Calculated with rVV10 in the unnamed code, the volume per atom and Fermi velocity of 12 crystals that contain copper are collected in the table below. The mean atomic mass is not a calculated result. It follows directly from the formula.

```
crystal	volume per atom (Å³)	mean Fermi velocity (×10⁵ m/s)	mean atomic mass (u)
CuCl2 (P4/mmm)	25.1	3.8	45
CuTe (Pmmn)	23.7	6.0	96
CuGeSe2 (P4mm)	23.2	6.3	74
CuBi (NiAs type)	22.5	8.4	136
CuSn (NiAs type)	19.9	10.9	91
CoCuSe2 (P-4m2)	19.7	2.5	70
CuAgPdSn (Pmmm)	17.1	8.4	99
CuSnO2 (P4mm)	15.9	3.7	54
AlCu (NiAs type)	15.7	9.8	45
CoCuAgSn (Pmmm)	15.6	3.4	87
AlCu (WC type)	13.8	8.6	45
ZnCuO2 (P4mm)	12.5	5.1	40
```

In this set, knowing the Fermi velocity of a crystal says little about its mean atomic mass. At the top of the Fermi velocity range sits CuSn with 10.9 ×10⁵ m/s. At the bottom is CoCuSe2 with 2.5 ×10⁵ m/s.